This data set contains 6 silicon vacancies. For each, VASP 6.6.1 with PBEsol provides the calculated gap between filled and empty levels, outward shift of the neighbours and maximum shift of a host atom.

| crystal | crystal structure | defect | gap between filled and empty levels (eV) | mean outward shift of neighbours (Å) | max. shift of a host atom (Å) |
|---|---|---|---|---|---|
| AlSiP3 | Pnma | Si vacancy, cell of 39 atoms | 0.0 | -0.1 | 0.23 |
| SiO2 | P3_221 | Si vacancy, cell of 26 atoms | 0.2 | -0.2 | 0.53 |
| Si9Ge | R3m | Si vacancy (site 3 of 9), cell of 29 atoms | 0.0 | -0.3 | 0.46 |
| Na2Si2Se5 | Cmcm | Si vacancy (site 2 of 2), cell of 35 atoms | 0.5 | -0.4 | 1.46 |
| Zn2SiGeN4 | Pc | Si vacancy, cell of 31 atoms | 0.0 | 0.2 | 0.28 |
| MgSiP2 | I-42d | Si vacancy, cell of 31 atoms | 1.0 | -0.5 | 1.40 |

The maximum shift of a host atom and the gap between filled and empty levels tend to rise together: a larger maximum shift of a host atom usually comes with a larger gap between filled and empty levels. The Si vacancy in Na2Si2Se5 and the Si vacancy in MgSiP2 run against this tendency: the Si vacancy in Na2Si2Se5 has the larger maximum shift of a host atom (1.46 Å against 1.40 Å), yet its gap between filled and empty levels is smaller (0.5 eV against 1.0 eV).